Calculated substitution energy, distance to the site's neighbours and change in volume per atom for boron-doped crystals that contain carbon

For each of 7 boron-doped crystals that contain carbon, the substitution energy, distance to the site's neighbours and change in volume per atom were calculated with PBEsol, using VASP, and are entered in the table.

```
crystal	crystal structure	defect	substitution energy (eV)	mean distance to neighbours (Å)	change in volume (%)
Zr4Al2CN	P-3m1	B-doped, cell of 32 atoms	1.3	2.315	0.99
ZrTaC2	R-3m	B-doped, cell of 28 atoms	0.5	2.305	0.67
Nb2PC	P6_3/mmc	B-doped, cell of 32 atoms	-0.2	2.252	0.42
Ti2AlC	P6_3/mmc	B-doped, cell of 32 atoms	1.6	2.142	0.92
Si4PbC5	P3m1	B-doped, cell of 30 atoms	1.2	1.964	1.14
SiC	R3m	B-doped, cell of 40 atoms	2.1	1.947	1.09
Si4Ge2SnC3	R3m	B-doped, cell of 30 atoms	-0.9	1.640	-2.42
```

The substitution energy broadly follows the change in volume per atom: a larger change in volume per atom usually comes with a higher substitution energy. Against the trend, B-doped Si4PbC5 has a substitution energy of 1.2 eV, lower than the 1.6 eV of B-doped Ti2AlC, even though its change in volume per atom of 1.14 % is larger than the 0.92 % of B-doped Ti2AlC. B-doped SiC has the highest substitution energy, at 2.1 eV. B-doped Si4Ge2SnC3 has the lowest, at -0.9 eV.

Note on defects: neutral, and energies for atoms swapped with the pure elements.